The table summarizes the density of states near the Fermi level and density computed for 17 crystals that contain molybdenum, using the PBEsol method as implemented in GPAW. Unlike the other quantities, the mean atomic mass is fixed by the chemical formula and requires no calculation.

```
crystal      structure  DOS within 0.2 eV of the Fermi level (states/eV per atom)  mean atomic mass (u)  density (g/cm³)
WMo7             Im-3m                                                      0.558                   107            11.56
PtMoSi            I4mm                                                      0.890                   106            12.46
Al2WMo5          P-4m2                                                      0.443                    90             9.96
Ru3Mo3SiGe2        P-6                                                      1.041                    85             9.83
AlGaMo6           Pm-3                                                      0.443                    84             9.39
Al2RuMo5         P-4m2                                                      0.592                    79             8.96
TaCo6Mo         P4/mmm                                                      0.946                    79            11.49
Ni2Mo             Immm                                                      0.712                    71             9.93
WMo2C3           P-6m2                                                      0.196                    69            11.18
HfNb2MoN4         P2/m                                                      0.268                    65            10.08
NiPd2Mo2Si4       P3m1                                                      0.495                    64             6.91
NbWMoSi6          Fmm2                                                      0.285                    60             7.28
NbMoN2           P-3m1                                                      0.385                    54             8.88
MoB               Cmcm                                                      0.445                    53             8.73
TiAl2Mo3C2        P3m1                                                      0.380                    52             6.55
TiMoC2            Pmm2                                                      0.863                    42             6.74
NaMoSO             R3m                                                      0.404                    42             5.18
```

Among the crystals listed, PtMoSi exhibits the highest density, at 12.46 g/cm³, while NaMoSO exhibits the lowest, at 5.18 g/cm³. Crystals with a higher density tend to show a higher mean atomic mass as well.

One counterexample is found in WMo2C3, whose density is higher than that of Ru3Mo3SiGe2 (11.18 g/cm³ against 9.83 g/cm³) while its mean atomic mass is lower (69 u against 85 u). More room per atom (14.346 Å³ against 10.189 Å³) explains why Ru3Mo3SiGe2 is less dense than WMo2C3, in spite of the heavier atoms of Ru3Mo3SiGe2. HfNb2MoN4 and AlGaMo6 do not follow the tendency either. With 10.08 g/cm³ against 9.39 g/cm³, the density of HfNb2MoN4 is higher, but its mean atomic mass is lower (65 u against 84 u). The volume per atom of AlGaMo6, 14.870 Å³, exceeds that of HfNb2MoN4, 10.633 Å³, and this is why AlGaMo6 is the less dense crystal even though its atoms are heavier.